This table holds calculated Young's modulus and density for 12 crystals of space group Imm2. The method was PBE, and the program VASP 6.6.1. The column for mean atomic mass is obtained from the formula of each crystal and not from the calculations.

| crystal | mean atomic mass (u) | Young's modulus (GPa) | density (g/cm³) |
|---|---|---|---|
| Mg6SiGeSn | 40.6 | 91 | 2.91 |
| Al2BAs2P | 40.9 | 135 | 3.55 |
| MgZnCdO3 | 41.7 | 89 | 5.04 |
| AlNiCu | 49.7 | 125 | 6.77 |
| Al5SbAs3P | 51.2 | 96 | 3.52 |
| Nb2CS | 57.5 | 374 | 7.04 |
| Al2InAs3 | 65.6 | 87 | 4.30 |
| Al3Sb2As | 66.6 | 80 | 3.97 |
| AlGaInAs3 | 72.7 | 85 | 4.73 |
| AlGa4SbAs4 | 72.7 | 92 | 4.85 |
| Al2In3Sb3As2 | 91.4 | 63 | 4.88 |
| Al2GaIn2Sb5 | 96.2 | 62 | 4.91 |

The Young's modulus ranges from 62 GPa for Al2GaIn2Sb5 to 374 GPa for Nb2CS. A higher mean atomic mass mostly goes together with a lower Young's modulus in this table. Against the tendency, Nb2CS shows a higher mean atomic mass than Mg6SiGeSn (57.5 u against 40.6 u) together with a higher Young's modulus (374 GPa against 91 GPa). Densities from PBE are usually slightly low, because the volumes come out slightly larger than measured.